Calculated values (MACE-MPA-0, MACE) of the Young's modulus and density for 9 crystals of space group Cmmm follow.

\begin{tabular}{lrr}
\hline
crystal & Young's modulus (GPa) & density (g/cm³) \\
\hline
ZrHfNi4Si4 & 204.5 & 7.477 \\
Co2IrRuSi8 & 96.0 & 6.248 \\
PtOsO4 & 145.0 & 11.136 \\
V4CN3 & 277.0 & 6.153 \\
Zn4Ni3Ag & 100.8 & 8.648 \\
CrIn2TeO8 & 171.3 & 6.073 \\
ScTi3C4 & 384.7 & 4.564 \\
Re2SO9 & 257.1 & 5.660 \\
Ta5MoC6 & 533.7 & 13.383 \\
\hline
\end{tabular}

Of all entries, Ta5MoC6 has the highest density, at 13.383 g/cm³, and ScTi3C4 the lowest, at 4.564 g/cm³. In this table, density and Young's modulus show no clear relation.